The table lists the elastic constant C11 and Fermi velocity of 18 crystals of space group P4/mmm. All values were calculated with PBE in CP2K.

```
crystal  C11 (GPa)  mean Fermi velocity (×10⁵ m/s)
ZrTaC2         531                            7.50
HfTaC2         564                            8.09
NbAlC2         485                            4.77
WMo3           442                            5.99
PdRu           382                            3.90
AgPt           277                            5.42
TiTaC2         575                            6.94
Al3Co          213                            5.84
CdPtS2         158                            8.72
NbAl           302                            5.13
NbSeF2         219                            4.67
Al2NiRh        236                            4.55
Y2GaAg          97                            3.41
AlTlSeS         89                            7.63
NbTeF2         196                            4.44
TaCo2Ru        368                            3.18
ZrZn2Al        175                            6.06
ZrSiCN         576                           10.80
```

The elastic constant C11 ranges from 89 GPa for AlTlSeS to 576 GPa for ZrSiCN. The elastic constant C11 and the Fermi velocity show no clear relation in this table. TiTaC2 and ZrSiCN have nearly the same elastic constant C11, 575 GPa and 576 GPa. Their Fermi velocities differ clearly, 6.94 ×10⁵ m/s against 10.80 ×10⁵ m/s.